Calculated longitudinal speed of sound, density, bulk modulus and Young's modulus of crystals of space group Imma

The following table gives longitudinal speed of sound, density, bulk modulus and Young's modulus for 12 crystals of space group Imma. The values were obtained with MACE-MPA-0, as implemented in MACE 0.3.16.

| crystal | longitudinal speed of sound (km/s) | density (g/cm³) | bulk modulus (GPa) | Young's modulus (GPa) |
|---|---|---|---|---|
| Sr3SiS | 3.5 | 3.12 | 29 | 22.03 |
| Ca3GeS | 4.4 | 2.60 | 32 | 34.47 |
| ZrSnSe4 | 2.9 | 5.16 | 25 | 35.92 |
| ZrSnS4 | 4.3 | 3.86 | 40 | 57.28 |
| SnSO | 4.3 | 4.84 | 51 | 69.85 |
| MgZnSiS4 | 6.1 | 3.07 | 78 | 73.48 |
| Sr3SiO | 4.8 | 3.98 | 50 | 78.86 |
| MgSi2O4 | 7.0 | 3.14 | 98 | 108.04 |
| Mg2ZrO4 | 7.7 | 3.96 | 140 | 177.77 |
| Y2TaBiO7 | 6.0 | 7.21 | 152 | 199.18 |
| MnFe2Co | 5.8 | 8.05 | 162 | 210.23 |
| La2ZrHfO7 | 6.4 | 6.87 | 167 | 217.04 |

Of the crystals listed, MnFe2Co has the highest density (8.05 g/cm³) and Ca3GeS the lowest (2.60 g/cm³). In general, the density is higher where the Young's modulus is higher. MgSi2O4 and ZrSnSe4 run against this tendency. The Young's modulus is 108.04 GPa for MgSi2O4 and 35.92 GPa for ZrSnSe4, but the density of MgSi2O4, 3.14 g/cm³, is lower than that of ZrSnSe4, 5.16 g/cm³. The 4 crystals that contain silicon have a mean density of 3.33 g/cm³. For the others, the mean is 5.32 g/cm³.